We calculated the mean nearest-neighbour distance, surface energy, ionisation energy and electron affinity of 10 films that contain germanium with r2SCAN+D3(BJ), using the unnamed plane-wave code, and list them in the table.

| crystal | crystal structure | film | mean nearest-neighbour distance (Å) | surface energy (J/m²) | ionisation energy (eV) | electron affinity (eV) |
|---|---|---|---|---|---|---|
| MgGeN2(11-20) | P3m1 | 6.5 Å | 1.84 | 1.5 | 5.2 | 3.7 |
| Ag2HgGeSe4(100) | I-42m | 14.7 Å | 2.45 | 0.5 | 6.0 | 5.3 |
| Ga2SiGeO7(010) | Cm | 12.2 Å | 1.72 | 1.7 | 7.6 | 4.6 |
| ZnGeO3(10-11) | R-3 | 4.1 Å | 1.88 | 1.1 | 6.8 | 3.9 |
| Zn2GeSnAs4(100) | I-4 | 11.5 Å | 2.44 | 1.0 | 5.2 | 4.6 |
| SiGeSnN4(100) | P2_1/m | 14.2 Å | 1.80 | 2.3 | 5.1 | 5.0 |
| GeO2(10-11) | P3_121 | 6.9 Å | 1.71 | 1.5 | 8.0 | 5.7 |
| SiGeO4(010) | Cmmm | 6.1 Å | 1.77 | 1.2 | 8.3 | 5.0 |
| Ag2GeTeS2(010) | Imm2 | 11.9 Å | 2.36 | 0.4 | 5.1 | 4.6 |
| ThGeO4(100) | I4_1/amd | 10.9 Å | 1.85 | 1.0 | 7.3 | 2.9 |

On the whole, the mean nearest-neighbour distance is smaller where the surface energy is higher, although the rule is not strict. SiGeSnN4(100) and GeO2(10-11) provide a counterexample. The surface energy of SiGeSnN4(100) is higher (2.3 J/m² against 1.5 J/m²), but the mean nearest-neighbour distance of SiGeSnN4(100) is larger (1.80 Å against 1.71 Å). Among these crystals, GeO2(10-11) has the smallest mean nearest-neighbour distance, 1.71 Å, and Ag2HgGeSe4(100) the largest, 2.45 Å.